Calculated values of band gap on the k-point mesh and net spin moment per atom across crystals of space group C2 that contain oxygen

For 14 crystals of space group C2 that contain oxygen, the band gap on the k-point mesh and net spin moment per atom were calculated with r2SCAN using VASP 6.6.1, and the results are collected in the table below. The crystal structures were relaxed beforehand with PBE+U. Zero stands for any gap under 0.1 eV. Unlike the other columns, the mean atomic mass requires no calculation, as it is fixed by the formula.

| crystal | mean atomic mass (u) | gap on the k-point mesh (eV) | net moment per atom (μB) |
|---|---|---|---|
| Ni2Pb3O8 | 66.69 | 0.00 | 0.0 |
| La8Cr2Ni2O17 | 55.33 | 2.13 | 0.3 |
| Sr3Ni2Sn4O14 | 46.92 | 0.61 | 0.1 |
| SrLaFe4O7 | 43.22 | 0.18 | 0.0 |
| La4V6O19 | 40.18 | 0.00 | 0.0 |
| YFe2O4 | 37.80 | 0.42 | 0.0 |
| Mn4CrSbO8 | 37.25 | 0.25 | 0.0 |
| YCrFeO4 | 37.25 | 0.26 | 0.0 |
| SrCo2B2O7 | 28.26 | 0.93 | 0.0 |
| V2Co2O3F9 | 27.42 | 0.00 | 0.4 |
| Mg4V6O13 | 26.56 | 0.44 | 0.0 |
| Na7V2Co3O12 | 26.32 | 0.00 | 0.1 |
| CrCuP2O7 | 26.32 | 0.00 | 0.3 |
| Li5VSi2O8 | 16.86 | 1.67 | 0.1 |

Within this set, knowing the mean atomic mass of a crystal says little about its band gap on the k-point mesh.